**The calculated net spin moment per atom, formation energy and mean nearest-neighbour distance of a set of crystals of four elements**

Using LDA in CP2K 2026.2, we calculated the net spin moment per atom, formation energy and mean nearest-neighbour distance of 6 crystals of four elements, and the results are collected in the table below. Unlike the other columns, the mean atomic mass was not calculated but simply read off the chemical formula.

```
crystal            net moment per atom (μB)  formation energy (eV/atom)  mean nearest-neighbour distance (Å)  mean atomic mass (u)
Sc2CuSeS3 (P-6m2)                     0.000                       -1.42                                 2.41                  46.9
InFeH2O4 (Amm2)                       0.000                       -1.52                                 1.59                  29.6
VBiAs2Br2 (Pmm2)                      0.004                       -0.38                                 2.55                  94.9
Fe2Sb2PS (Pm)                         0.184                       -0.33                                 2.31                  69.7
ScFeBi2O6 (R3)                        0.500                       -1.96                                 2.04                  61.5
Cr2PIBr2 (Pmm2)                       1.000                       -0.47                                 2.45                  70.3
```

For formation energy, Fe2Sb2PS sits at the upper end of the table with -0.33 eV/atom and ScFeBi2O6 at the lower end with -1.96 eV/atom. A higher mean atomic mass tends to go with a higher formation energy in this table. One pair that breaks the pattern is VBiAs2Br2 and Fe2Sb2PS. Although VBiAs2Br2 has a higher mean atomic mass (94.9 u, compared with 69.7 u for Fe2Sb2PS), its formation energy is lower (-0.38 eV/atom, compared with -0.33 eV/atom).